**Calculated Fermi velocity and degree of spin polarisation near the Fermi level: crystals that contain iron**

For 8 crystals that contain iron, we calculated the Fermi velocity and degree of spin polarisation near the Fermi level with revPBE, using GPAW 26.7.0. The results are collected in the table. The crystal structures were relaxed beforehand with PBE, a different method from the one used for these calculations. You do not need a calculation for the mean atomic mass: it is determined by the formula alone.

| crystal | mean Fermi velocity (×10⁵ m/s) | mean atomic mass (u) | degree of spin polarisation (%) |
|---|---|---|---|
| FeCoB2 (Amm2) | 2.06 | 34 | 33.0 |
| Fe2CoSi (P4/mmm) | 2.03 | 50 | 54.7 |
| AlFeNi2 (P4/mmm) | 3.15 | 50 | 51.6 |
| FeCoNi2 (F-43m) | 2.25 | 58 | 70.6 |
| FeCo2Ni (P4mm) | 3.35 | 58 | 60.4 |
| Fe2CoPd (P-6m2) | 2.36 | 69 | 74.5 |
| FeRh2Sb (I4/mmm) | 3.42 | 96 | 46.0 |
| FeCoPt2 (F-43m) | 2.76 | 126 | 51.2 |

The degree of spin polarisation near the Fermi level does not follow the mean atomic mass in any clear way here. Of all crystals in the table, Fe2CoPd has the highest degree of spin polarisation near the Fermi level (74.5 %), and FeCoB2 has the lowest degree of spin polarisation near the Fermi level (33.0 %).